For 9 crystals that contain platinum, the table gives the formation energy and mean nearest-neighbour distance. These are calculated values, obtained with LDA in SIESTA 5.4.2.

\begin{tabular}{lrrr}
\hline
crystal & structure & formation energy (eV/atom) & mean nearest-neighbour distance (Å) \\
\hline
CoNiPt2Si4 & Pm & -0.6989 & 2.29 \\
TaPtSe2S2 & C2/m & -0.6467 & 2.46 \\
CoPt3Si3Ge & Pm & -0.6413 & 2.35 \\
NbNiPt & Imm2 & -0.5299 & 2.65 \\
Pt2Se3S & P2/m & -0.3730 & 2.46 \\
Ga2Pt & P4/mmm & -0.2591 & 2.57 \\
ZnCd3Pt3Sn & Pmm2 & -0.1875 & 2.77 \\
CuPt2 & CdI2 type & -0.0791 & 2.59 \\
PtMoTe4 & P-6m2 & -0.0675 & 2.72 \\
\hline
\end{tabular}

There is a tendency for the formation energy and the mean nearest-neighbour distance to rise together, so a higher formation energy usually comes with a larger mean nearest-neighbour distance. The trend does not hold for Ga2Pt and NbNiPt. With −0.2591 eV/atom against −0.5299 eV/atom, Ga2Pt has the higher formation energy, and still its mean nearest-neighbour distance, at 2.57 Å, is smaller than that of NbNiPt, at 2.65 Å. The formation energy is highest for PtMoTe4, with −0.0675 eV/atom, and lowest for CoNiPt2Si4, with −0.6989 eV/atom.